### Mean nearest-neighbour distance, Young's modulus and transverse speed of sound of crystals that contain lutetium: calculated values

This table gathers mean nearest-neighbour distance, Young's modulus and transverse speed of sound for 16 crystals that contain lutetium. All of them came from PBE calculations run in VASP. Calculations of this kind did not show whether all of these crystals could actually be made, and some of them existed only on paper.

| crystal | structure | mean nearest-neighbour distance (Å) | Young's modulus (GPa) | transverse speed of sound (km/s) |
|---|---|---|---|---|
| LuSc2N3 | Immm | 2.273 | 351.49 | 4.61 |
| LuN | rock salt | 2.376 | 343.87 | 3.53 |
| LuY3N4 | Pm-3m | 2.434 | 301.10 | 4.20 |
| LaLuAl2O6 | R3 | 1.987 | 257.88 | 3.81 |
| LaLuGa2O6 | P4/mmm | 2.086 | 229.66 | 3.35 |
| LuAl2BiO6 | R3 | 1.986 | 224.77 | 3.33 |
| LuTaO4 | P2_1 | 2.039 | 219.43 | 2.96 |
| Ba2LuNbO6 | Fm-3m | 2.225 | 218.07 | 3.52 |
| LuNbO4 | P2_1 | 2.018 | 197.28 | 3.16 |
| Lu2O3 | R-3 | 2.178 | 187.29 | 2.85 |
| LuYO3 | R3c | 2.196 | 179.48 | 3.07 |
| LuYV2O8 | I-4 | 1.839 | 154.54 | 3.19 |
| LuS | rock salt | 2.689 | 112.17 | 2.21 |
| LuYO3 | P3m1 | 2.246 | 111.37 | 2.28 |
| Lu2ZnS4 | spinel | 2.483 | 83.56 | 2.38 |
| LuTlTe2 | R-3m | 3.164 | 48.57 | 1.59 |

Where the transverse speed of sound was higher, the Young's modulus was usually higher too. A counterexample came from LuYV2O8 and LuTaO4: with 3.19 km/s the transverse speed of sound of LuYV2O8 was higher than the 2.96 km/s of LuTaO4, but its Young's modulus of 154.54 GPa was lower than 219.43 GPa.